**Density of states near the Fermi level and volume per atom in a set of crystals of space group Cmm2**

Calculations with PBEsol in GPAW provide the density of states near the Fermi level and volume per atom of 15 crystals of space group Cmm2, which are given in the table below.

| crystal | DOS within 0.2 eV of the Fermi level (states/eV per atom) | volume per atom (Å³) |
|---|---|---|
| Co5Ir3 | 1.4 | 11.89 |
| Ni5Ir3 | 1.6 | 11.91 |
| Si5C3 | 0.3 | 12.24 |
| Cu5Ir3 | 0.7 | 12.65 |
| NiWMo2 | 0.8 | 14.22 |
| Zr2V3W4Mo | 1.0 | 15.70 |
| Nb2WMo3 | 0.6 | 16.02 |
| Ta2ReW3 | 0.5 | 16.08 |
| TiTa3Mo4 | 0.9 | 16.21 |
| Ta2W3Mo | 0.5 | 16.21 |
| Si3Ge2SnC2 | 0.2 | 16.22 |
| Ta2NbW3 | 0.7 | 16.55 |
| NbAu3Te2S2 | 0.3 | 25.14 |
| Si4GeSn3 | 0.0 | 25.29 |
| Si5Sn2Pb | 0.1 | 25.33 |

- Of the crystals listed, Si5Sn2Pb has the largest volume per atom, 25.33 Å³, and Co5Ir3 the smallest, 11.89 Å³.
- As the volume per atom increases, the density of states near the Fermi level mostly decreases.
- An exception is TiTa3Mo4. Its volume per atom of 16.21 Å³ exceeds the 12.24 Å³ of Si5C3, but its density of states near the Fermi level, 0.9 states/eV per atom, is higher than that of Si5C3, 0.3 states/eV per atom.
- Separating the 3 crystals that contain tin from the others gives mean volumes per atom of 22.28 Å³ and 15.40 Å³, respectively.
- TiTa3Mo4 (volume per atom 16.21 Å³, density of states near the Fermi level 0.9 states/eV per atom) and Si3Ge2SnC2 (volume per atom 16.22 Å³, density of states near the Fermi level 0.2 states/eV per atom) agree closely in the first property and differ clearly in the second.